Longitudinal speed of sound and elastic constant C12 for a set of crystals that contain silicon

For 14 crystals that contain silicon we calculated the longitudinal speed of sound and elastic constant C12 with PBEsol, using VASP, and collected the results in the table below.

```
crystal	structure	longitudinal speed of sound (km/s)	C12 (GPa)
NiSi2	fluorite	6.8	138.35
W2SiGe	P-6m2	5.4	140.66
HfSiO	P4/nmm	6.0	119.38
RuWSi2	Heusler	5.7	190.47
Si3P4	P-43m	7.4	47.20
NbWSi	P-62m	6.1	171.83
Cr3Si	Pm-3n	8.5	141.99
Mg2SiO4	spinel	9.8	113.04
Si5GeSn2	P-42m	5.8	49.95
Si7Ge	I-42m	7.9	60.11
Pt2SiGe	P4mm	4.5	158.72
SiC5	P-3m1	14.6	108.68
In2Si	antifluorite	3.1	45.30
TiSiCN	P4/mmm	9.6	59.13
```

Within this set, there is no clear link between longitudinal speed of sound and elastic constant C12. Averaging the elastic constant C12 over the 3 crystals that contain tungsten gives 167.65 GPa. The same average over the other crystals gives 94.71 GPa.